## Results on density of states near the Fermi level, volume per atom and formation energy for crystals of space group I-42m

The table below lists density of states near the Fermi level, volume per atom and formation energy for 9 crystals of space group I-42m, all calculated at the PBEsol level with VASP. These calculations leave open whether all the crystals can be made, and some are known only on paper.

| crystal | DOS within 0.2 eV of the Fermi level (states/eV per atom) | volume per atom (Å³) | formation energy (eV/atom) |
|---|---|---|---|
| RbScTa2O6 | 0.627 | 12.2 | -2.626 |
| YTlSn2O6 | 0.026 | 13.1 | -1.930 |
| VAu4O4 | 0.354 | 14.9 | -0.735 |
| MnCu2SnS4 | 0.148 | 19.6 | -0.411 |
| MnCu2SnSe4 | 0.210 | 22.9 | -0.274 |
| ZnCu2PbSe4 | 0.297 | 23.4 | -0.294 |
| Cu3PTe4 | 0.215 | 25.0 | 0.022 |
| MnCu2SnTe4 | 0.280 | 28.2 | -0.067 |
| InFe2AgTe4 | 0.890 | 28.8 | 0.047 |

Ranked by density of states near the Fermi level, InFe2AgTe4 stands at the top with 0.890 states/eV per atom and YTlSn2O6 at the bottom with 0.026 states/eV per atom. In this table, volume per atom and density of states near the Fermi level show no clear relation to each other. Averaged over the 4 crystals that contain tin, the density of states near the Fermi level is 0.166 states/eV per atom, compared with 0.477 states/eV per atom for all others. Along MnCu2SnS4 0.148 states/eV per atom, MnCu2SnSe4 0.210 states/eV per atom, MnCu2SnTe4 0.280 states/eV per atom, one element is replaced by the next one down its group, and the density of states near the Fermi level goes up at each step.